The net spin moments per atom shown below were computed for 10 crystals that contain cobalt using revTPSS in VASP. The geometries were taken from an earlier relaxation with PBEsol. The mean atomic mass listed in the table follows from the formula alone and was not computed.

| crystal | structure | mean atomic mass (u) | net moment per atom (μB) |
|---|---|---|---|
| Co3Pd4Sn4 | P3m1 | 97.94 | 0.1 |
| Co5AuSn2 | Amm2 | 91.13 | 0.7 |
| FeCoNiPd | Pmmm | 69.97 | 1.4 |
| Co3Pd3Si2Ge | Pm | 69.43 | 0.3 |
| MnCdCoSi | P4mm | 63.59 | 0.6 |
| CoNi | Fd-3m | 58.81 | 1.1 |
| Fe2Co2Ni | I4mm | 57.65 | 1.9 |
| Fe2CoNi2 | P4/m | 57.60 | 1.6 |
| CdCoSn2O6 | R3 | 50.48 | 0.3 |
| Co4B3 | C2/c | 38.31 | 0.2 |

The net spin moment per atom ranges from 0.1 μB for Co3Pd4Sn4 to 1.9 μB for Fe2Co2Ni. There is no evident connection here between the mean atomic mass and the net spin moment per atom. Averaged over the 3 crystals that contain iron, the net spin moment per atom is 1.6 μB, while the remaining crystals average 0.5 μB. Although the mean atomic mass of FeCoNiPd (69.97 u) is close to that of Co3Pd3Si2Ge (69.43 u), the net spin moment per atom is quite different: 1.4 μB for FeCoNiPd against 0.3 μB for Co3Pd3Si2Ge.